**Films with (001) faces: minimum direct gap, surface energy relative to the bulk and H2, electron affinity and ionisation energy**

Below are 6 films with (001) faces. For each, the minimum direct gap, surface energy relative to the bulk and H2, electron affinity and ionisation energy are given. The values come from PBE calculations in VASP.

| crystal | crystal structure | film | minimum direct gap (eV) | surface energy against bulk and H2 (J/m²) | electron affinity (eV) | ionisation energy (eV) |
|---|---|---|---|---|---|---|
| Si2Ge(001) | C2/m | 13.5 Å, H-capped | 0.7 | 0.34 | 3.742 | 4.47 |
| SiGe(001) | Pmma | 22.4 Å, H-capped | 0.7 | 0.63 | 3.827 | 4.55 |
| Sn(001) | diamond | 6.6 Å, H-capped | 1.0 | 0.64 | 4.091 | 5.07 |
| Si(001) | diamond | 8.2 Å, H-capped | 1.5 | 0.47 | 3.663 | 5.16 |
| Si3Ge(001) | C2/m | 13.4 Å, H-capped | 1.2 | 0.46 | 3.737 | 4.74 |
| Ge(001) | diamond | 13.0 Å, H-capped | 0.6 | 0.57 | 4.027 | 4.64 |

- Si(001) has the largest minimum direct gap in the table, 1.5 eV. Ge(001) has the smallest minimum direct gap, 0.6 eV.
- As a rule, the ionisation energy is higher where the minimum direct gap is larger. The rule is not strict.
- Not every pair fits. For Si2Ge(001) the minimum direct gap is 0.7 eV and the ionisation energy is 4.47 eV. For Ge(001) they are 0.6 eV and 4.64 eV. The ionisation energy of Si2Ge(001) is lower, although its minimum direct gap is larger.